Results for crystals that contain silver, density of states near the Fermi level and formation energy

This log entry collects the density of states near the Fermi level and formation energy of 9 crystals that contain silver, calculated at the LDA level in VASP 6.6.1.

```
crystal	structure	DOS within 0.2 eV of the Fermi level (states/eV per atom)	formation energy (eV/atom)
Ag2F	CdI2 type	0.12	-0.769
AgAu5Sn2	Pm	0.26	-0.078
Ag3Au3Sn2	Pmm2	0.27	-0.074
LiIn2AgPt4	P4/mmm	0.27	-0.470
Cu3Ag3Pb2	Pmm2	0.28	0.167
Cu3Ag2PdSn2	Pm	0.29	-0.088
InNiAg	P3m1	0.46	-0.028
Ag2AuPd3	Amm2	0.48	-0.049
AgPtIr3	R3m	1.13	0.164
```

Looking down the formation energy column, the values run from -0.769 eV/atom for Ag2F to 0.167 eV/atom for Cu3Ag3Pb2. Sorting by formation energy roughly sorts by density of states near the Fermi level as well, with a higher formation energy usually meaning a higher density of states near the Fermi level. An exception is Cu3Ag3Pb2 against Ag2AuPd3. Its formation energy is higher (0.167 eV/atom against -0.049 eV/atom), yet its density of states near the Fermi level is lower (0.28 states/eV per atom against 0.48 states/eV per atom). One more exception: Ag3Au3Sn2 has a higher formation energy than Cu3Ag2PdSn2 (-0.074 eV/atom against -0.088 eV/atom), and yet its density of states near the Fermi level of 0.27 states/eV per atom is lower than Cu3Ag2PdSn2's 0.29 states/eV per atom.